# Computed formation energy and transverse speed of sound of crystals of two elements

We calculated the formation energy and transverse speed of sound of 8 crystals of two elements. The method was PBE, and the program was the unnamed code. The results are in the table. Unlike the other columns, the mean atomic mass was not computed. It was derived from the formula.

| crystal | formation energy (eV/atom) | transverse speed of sound (km/s) | mean atomic mass (u) |
|---|---|---|---|
| AlCo (CsCl type) | -0.595 | 4.2 | 43.0 |
| Ga2O3 (R-3c) | -1.794 | 3.7 | 37.5 |
| SiGe3 (Cm) | 0.014 | 3.4 | 61.5 |
| TaMo3 (Fm-3m) | -0.114 | 3.0 | 117.2 |
| SnAs (rock salt) | -0.061 | 2.3 | 96.8 |
| Ta3Mo (Fm-3m) | -0.060 | 2.1 | 159.7 |
| Cu2S (Cmcm) | -0.140 | 2.0 | 53.1 |
| AgAu7 (Fm-3m) | -0.024 | 1.2 | 185.8 |

The transverse speed of sound was highest for AlCo (4.2 km/s) and lowest for AgAu7 (1.2 km/s). A higher mean atomic mass generally went with a lower transverse speed of sound. This was a tendency, not a strict rule. Compare TaMo3 with Cu2S. The mean atomic mass of TaMo3 was 117.2 u, that of Cu2S was 53.1 u. The transverse speed of sound came to 3.0 km/s and 2.0 km/s. So the transverse speed of sound of TaMo3 was higher, against the tendency.